## Calculated mean nearest-neighbour distance, Fermi velocity and density for crystals that contain silicon

For 8 crystals that contain silicon I calculated the mean nearest-neighbour distance, Fermi velocity and density with r2SCAN, using VASP. The results are in the table below.

| crystal | mean nearest-neighbour distance (Å) | mean Fermi velocity (×10⁵ m/s) | density (g/cm³) |
|---|---|---|---|
| PtSi (zinc blende) | 2.33 | 9.95 | 9.46 |
| CdSiN2 (R-3m) | 1.80 | 2.22 | 4.49 |
| TiSi (rock salt) | 2.54 | 3.71 | 3.83 |
| ZnPtSi (half-Heusler) | 2.52 | 10.61 | 9.77 |
| RuWSi2 (Heusler) | 2.58 | 4.85 | 10.72 |
| LiCu2Si (Heusler) | 2.47 | 11.01 | 5.81 |
| CaSi2 (fluorite) | 2.87 | 6.03 | 2.20 |
| YSi2 (I4/mmm) | 2.42 | 8.45 | 3.64 |

Mean nearest-neighbour distance ranges from 1.80 Å for CdSiN2 up to 2.87 Å for CaSi2. Knowing the density of a crystal here tells you little about its mean nearest-neighbour distance.